I calculated the densities of states near the Fermi level of 10 crystals that contain titanium with r2SCAN+rVV10. The program used was VASP. The results are collected in the table. The crystal structures had been relaxed with r2SCAN before these calculations. The calculations did not produce the mean atomic mass. It was worked out from the formula.

| crystal | DOS within 0.2 eV of the Fermi level (states/eV per atom) | mean atomic mass (u) |
|---|---|---|
| LiTiO2 (I4_1/amd) | 0.291 | 21.7 |
| TiAl3 (I4/mmm) | 0.320 | 32.2 |
| Ti2TaMoSi4 (Pmm2) | 0.386 | 60.6 |
| Hf2TiTaSi4 (Pmmm) | 0.488 | 87.3 |
| ZrTi2VSi4 (Pmmm) | 0.500 | 43.8 |
| TiAl (P2/m) | 0.653 | 37.4 |
| Ti6AlSnC2 (Fm-3m) | 0.690 | 45.7 |
| TiAlPt4 (F-43m) | 0.701 | 142.5 |
| TiTaCu2 (P-6m2) | 0.963 | 89.0 |
| TiTaCo3Ru3 (P-4m2) | 1.125 | 88.6 |

Crystals with a higher mean atomic mass tend to have a higher density of states near the Fermi level as well. This is a general trend and not a strict rule. One exception can be seen when Ti2TaMoSi4 is compared with TiAl. Ti2TaMoSi4 has the higher mean atomic mass, 60.6 u against 37.4 u. But its density of states near the Fermi level is lower, 0.386 states/eV per atom against 0.653 states/eV per atom. Hf2TiTaSi4 and Ti6AlSnC2 are another exception. Hf2TiTaSi4 has the higher mean atomic mass, with 87.3 u against 45.7 u. Still, its density of states near the Fermi level of 0.488 states/eV per atom is lower than the 0.690 states/eV per atom of Ti6AlSnC2. The table spans values of the density of states near the Fermi level from 0.291 states/eV per atom to 1.125 states/eV per atom. The top value is found for TiTaCo3Ru3. The bottom value is found for LiTiO2. Calculations of this kind do not show whether all of these crystals can be made. Some of them exist only on paper.